Below are 14 crystals of two elements. The columns give their minimum direct gaps. These values come from rSCAN calculations in VASP. Before these calculations, the structures had been relaxed with r2SCAN. The mean atomic mass does not come from the calculations. The formula fixes it.

| crystal | structure | mean atomic mass (u) | minimum direct gap (eV) |
|---|---|---|---|
| NaH | rock salt | 12.00 | 5.195 |
| AlN | wurtzite | 20.49 | 4.928 |
| SiC | wurtzite | 20.05 | 4.495 |
| SnO2 | C222_1 | 50.24 | 2.803 |
| SnO2 | P3_121 | 50.24 | 2.331 |
| TiO2 | P4_2/mnm | 26.62 | 2.201 |
| SnO2 | fluorite | 50.24 | 2.188 |
| CdP2 | I4_122 | 58.12 | 1.759 |
| In2O3 | Pbcn | 55.53 | 1.545 |
| SiGe | Cm | 50.36 | 1.229 |
| TlSe | I4/mcm | 141.68 | 0.951 |
| In2O3 | Pnma | 55.53 | 0.893 |
| CrSi2 | P6_222 | 36.06 | 0.761 |
| InSe | I4/mcm | 96.90 | 0.196 |

Crystals with a larger minimum direct gap mostly have a lower mean atomic mass. This is a tendency, not a strict rule. Compare CdP2 with CrSi2. The minimum direct gap is larger for CdP2, at 1.759 eV against 0.761 eV. The mean atomic mass of CdP2, 58.12 u, is nevertheless higher than that of CrSi2, 36.06 u. The minimum direct gap ranges from 0.196 eV to 5.195 eV. The low end is InSe. The high end is NaH.